Calculated formation energy, density and volume per atom of crystals that contain hafnium

The formation energy, density and volume per atom listed here for 6 crystals that contain hafnium are calculated values (PBE, the unnamed code). The mean atomic mass is taken from the formula, not computed.

| crystal | formation energy (eV/atom) | density (g/cm³) | mean atomic mass (u) | volume per atom (Å³) |
|---|---|---|---|---|
| ZrHf2Ta3Sb2 (Pm) | -0.1407 | 12.7 | 154.3 | 20.11 |
| HfTa3O8 (P4/mmm) | -2.5301 | 11.1 | 70.8 | 10.60 |
| Hf3WO8 (P-4m2) | -2.8642 | 10.6 | 70.6 | 11.03 |
| HfWO4 (C2/m) | -2.4820 | 9.2 | 71.1 | 12.89 |
| Hf3SnO8 (Immm) | -2.9646 | 8.4 | 65.2 | 12.81 |
| MgHfCu2O4 (P-3m1) | -1.7492 | 6.1 | 49.2 | 13.30 |

Crystals with a higher density tend to have a higher mean atomic mass. An exception: HfTa3O8 has a higher density than HfWO4 (11.1 g/cm³ against 9.2 g/cm³), yet its mean atomic mass is lower (70.8 u against 71.1 u). The lower density of HfWO4 despite its heavier atoms comes from the room they occupy: 12.89 Å³ per atom, against 10.60 Å³ for HfTa3O8.